### Crystals that contain zinc compared by minimum direct gaps

Calculations with RPBE in SIESTA 5.4.2 supplied the minimum direct gaps for the 15 crystals that contain zinc listed here. Relaxation of the crystal structures preceded these calculations and was carried out with PBEsol. The column for mean atomic mass stands apart from the others, since it is obtained from the formula alone.

```
crystal	structure	mean atomic mass (u)	minimum direct gap (eV)
Mg5ZnO6	C2/m	23.57	4.1
ZnCO3	R-3c	25.08	5.1
ZnS2O5	Pbcn	26.19	3.5
Ti3Zn2O8	R-3m	30.95	2.2
Zn2AlInO5	P6_3/mmc	39.17	2.0
Zn3AlInO6	R3m	39.45	1.7
ScZn2InO5	P6_3/mmc	41.17	1.9
ZnGeN2	P2_1/c	41.51	1.8
Zn3GaInO6	R3m	43.33	1.4
Zn2GaInO5	P6_3/mmc	43.92	1.6
ZnCo2S4	spinel	44.50	0.7
BaZnF4	Cmc2_1	46.45	5.4
Zn5HgS6	P3m1	59.99	1.4
ZnPbS2	R-3m	84.17	1.2
ZnHgSeS	P3m1	94.25	0.2
```

Crystals with a larger minimum direct gap tend, on the whole, to have a lower mean atomic mass. One departure from the rule concerns BaZnF4 and Zn3AlInO6. Although BaZnF4 has the larger minimum direct gap (5.4 eV, compared with 1.7 eV), its mean atomic mass of 46.45 u is higher than the 39.45 u of Zn3AlInO6. The spread in minimum direct gap is bounded by ZnHgSeS, at 0.2 eV, and BaZnF4, at 5.4 eV.